## Germanium vacancies in crystals that contain carbon: defect formation energy and outward shift of the neighbours

The table lists defect formation energy and outward shift of the neighbours for 18 germanium vacancies in crystals that contain carbon, calculated at the PET-OMAD-S level with UPET.

| crystal | crystal structure | defect | defect formation energy (eV) | mean outward shift of neighbours (Å) |
|---|---|---|---|---|
| Si3Ge2Sn2C3 | R3m | Ge vacancy (3-fold site), cell of 29 atoms | 0.949 | -0.534 |
| Si3Ge2SnC2 | P3m1 | Ge vacancy (3-fold site), cell of 31 atoms | 1.132 | -0.516 |
| Si4Ge3C | P-43m | Ge vacancy, cell of 31 atoms | 1.811 | -0.464 |
| Si4Ge5Sn2C | Cm | Ge vacancy (site 2 of 5), cell of 23 atoms | 1.344 | -0.451 |
| Si5Ge6C | P3m1 | Ge vacancy (site 2 of 6), cell of 35 atoms | 1.980 | -0.448 |
| Si4Ge2SnC3 | P3m1 | Ge vacancy (3-fold site), cell of 29 atoms | -0.576 | -0.418 |
| SiGe2C | P3m1 | Ge vacancy (next to 3 Ge and 1 Si), cell of 31 atoms | -0.617 | -0.415 |
| Si3GeSnC3 | P3m1 | Ge vacancy, cell of 31 atoms | -0.769 | -0.400 |
| Ge2Sn3C | P3m1 | Ge vacancy (site 2 of 2), cell of 23 atoms | 0.773 | -0.377 |
| Si2GeC | R3m | Ge vacancy, cell of 27 atoms | -0.782 | -0.368 |
| GePb3C2 | P3m1 | Ge vacancy, cell of 23 atoms | -1.439 | -0.364 |
| GeSn2C | R3m | Ge vacancy, cell of 27 atoms | -0.371 | -0.357 |
| Si3Ge3SnC | P3m1 | Ge vacancy (site 2 of 3), cell of 31 atoms | 2.874 | -0.277 |
| Si5Ge2SnC4 | Cm | Ge vacancy (next to 4 Si), cell of 23 atoms | 0.521 | -0.273 |
| Si4GeC3 | Pmm2 | Ge vacancy, cell of 31 atoms | 0.224 | -0.222 |
| Ge3C | P3m1 | Ge vacancy (site 6 of 6), cell of 31 atoms | 0.742 | -0.017 |
| Ti2GeC | P6_3/mmc | Ge vacancy, cell of 31 atoms | 2.436 | 0.000 |
| Si3Ge7C4 | R3m | Ge vacancy (site 3 of 7), cell of 41 atoms | 2.864 | 0.422 |

Sorting by defect formation energy reveals no consistent pattern in the outward shift of the neighbours. The defect formation energy barely separates the Ge vacancy in Si3Ge3SnC (2.874 eV) from the Ge vacancy in Si3Ge7C4 (2.864 eV), whereas the outward shift of the neighbours does: -0.277 Å against 0.422 Å. Defect energies are for neutral defects, with atoms exchanged with the pure elements.